# Worked example with crystals of space group P2/m: maximum zone-centre phonon frequency without LO shift, Debye temperature and mean nearest-neighbour distance

Here we look at 10 crystals of space group P2/m. For each one, the table gives the maximum zone-centre phonon frequency without LO shift, Debye temperature and mean nearest-neighbour distance as calculated with PET-OMat-S using UPET.

| crystal | max. phonon at Γ, no LO shift (cm⁻¹) | elastic Debye temperature (K) | mean nearest-neighbour distance (Å) |
|---|---|---|---|
| Sc7GaN8 | 650.16 | 790 | 2.230 |
| HfTi7N8 | 611.50 | 742 | 2.124 |
| TaNb2C3 | 616.02 | 601 | 2.237 |
| HfTiNbWN4 | 589.46 | 488 | 2.188 |
| Hf5NbN6 | 528.23 | 470 | 2.239 |
| Co4NiCu2Ru | 299.10 | 422 | 2.517 |
| Al3Ni2Ag | 335.06 | 400 | 2.494 |
| Fe7Co5Ni2 | 283.79 | 360 | 2.445 |
| TiTaAg2 | 187.74 | 233 | 2.845 |
| SrZrZn4Sb4 | 177.24 | 169 | 2.803 |

As a general pattern, the maximum zone-centre phonon frequency without LO shift tends to be higher where the Debye temperature is higher. Some crystals may not follow it. Not every pair follows it. Compare HfTi7N8 and TaNb2C3: the Debye temperature of HfTi7N8 is 742 K, that of TaNb2C3 is 601 K, but for the maximum zone-centre phonon frequency without LO shift we find 611.50 cm⁻¹ for HfTi7N8 and 616.02 cm⁻¹ for TaNb2C3, so the maximum zone-centre phonon frequency without LO shift of HfTi7N8 is lower. Among these crystals, Sc7GaN8 has the highest Debye temperature (790 K). The lowest value, 169 K, is found for SrZrZn4Sb4. Of the crystals listed, 4 contain nitrogen. Their mean Debye temperature is 622 K, while the others have a mean of 364 K.